Band gaps for crystals that contain oxygen

The table lists the band gaps of 9 crystals that contain oxygen, calculated with PBEsol in PySCF. Geometries come from a prior relaxation with r2SCAN. Mean atomic masses follow from the formulas, not from the calculations. With PBEsol, calculated band gaps are usually smaller than those measured.

| crystal | band gap (eV) | mean atomic mass (u) |
|---|---|---|
| LiBiO3 (R-3c) | 0.721 | 52.8 |
| TaBiO4 (P2/c) | 2.699 | 75.7 |
| TaAlSiGeO8 (I-4m2) | 3.641 | 36.4 |
| CaWO3 (cubic perovskite) | 0.000 | 54.4 |
| ScAlO3 (R3c) | 4.696 | 24.0 |
| HfO2 (fluorite) | 3.952 | 70.2 |
| BaTi2SnO6 (Amm2) | 1.675 | 44.8 |
| NbBiO4 (P2/c) | 2.142 | 61.0 |
| BaTiO3 (P4mm) | 1.730 | 46.6 |

The mean atomic mass shows no clear dependence on the band gap in these data.